# Band gap and ionisation energy for films that contain caesium

For each of 10 films that contain caesium, the table gives band gap and ionisation energy. These are PBE results obtained with VASP. The calculations use structures relaxed earlier with PBEsol.

```
crystal	crystal structure	film	band gap (eV)	ionisation energy (eV)
Cs2HfCl6(111)	Fm-3m	5.9 Å	4.4	6.8
CsCl(110)	rock salt	9.7 Å	4.3	5.5
CsI(001)	rock salt	7.6 Å	4.0	5.4
Cs2BrCl(11-20)	R-3m	10.0 Å	4.0	5.3
Cs2NaBr3(11-20)	P-3m1	9.5 Å	3.9	5.5
CsBr(110)	CsCl type	9.0 Å	3.9	5.2
Cs3I2Br(100)	Cmmm	15.7 Å	3.4	4.8
Cs2TiCl6(111)	Fm-3m	11.8 Å	2.3	6.6
CsBSe3(001)	P2_1/c	11.8 Å	1.6	4.6
CsRbO2(100)	Imm2	4.2 Å	1.0	1.9
```

Band gap: maximum 4.4 eV (Cs2HfCl6(111)), minimum 1.0 eV (CsRbO2(100)). In most cases, the higher the ionisation energy, the larger the band gap. Against the tendency: ionisation energy 6.6 eV for Cs2TiCl6(111) and 5.3 eV for Cs2BrCl(11-20), band gap 2.3 eV and 4.0 eV. The band gap of Cs2TiCl6(111) is thus smaller despite its higher ionisation energy.